Here are 18 crystals of three elements, and for each one we've got the static permittivity and mean nearest-neighbour distance, computed with r2SCAN+D3(BJ)-ATM using the unnamed plane-wave code.

```
crystal             static relative permittivity  mean nearest-neighbour distance (Å)
GaAl3As4 (Amm2)                             10.9                                2.447
AlCuO2 (P6_3/mmc)                            9.0                                1.868
Cs2SeBr6 (Fm-3m)                             7.4                                2.863
TiSnO4 (I4_1md)                             81.9                                1.968
MgCO3 (R-3c)                                 6.4                                1.446
GaCuO2 (R-3m)                                9.8                                1.882
LaBr2Cl (Pm)                                 9.4                                3.025
GaAlP2 (P3m1)                               10.4                                2.357
BaZrO3 (I4/mcm)                             50.1                                2.261
SbI3Cl8 (P-1)                                6.9                                2.427
Ga3AsP2 (Imm2)                              11.9                                2.365
Al3AsP2 (Imm2)                               9.7                                2.377
Ca4Bi2O (I4/mmm)                            25.7                                2.695
AlGaSe5 (I-4)                               22.5                                2.453
AlCuSe2 (P6_3/mmc)                           9.8                                2.320
MgSiAs2 (I-42d)                             10.7                                2.415
K5CuSb2 (R-3m)                              12.0                                3.132
NbCu3Se4 (P-43m)                             7.4                                2.439
```

The highest static permittivity in the table belongs to TiSnO4, at 81.9, and the lowest to MgCO3, at 6.4. As far as this table goes, static permittivity and mean nearest-neighbour distance look unrelated. Take the 6 crystals that contain oxygen: mean static permittivity 30.5. The others: mean static permittivity 10.8.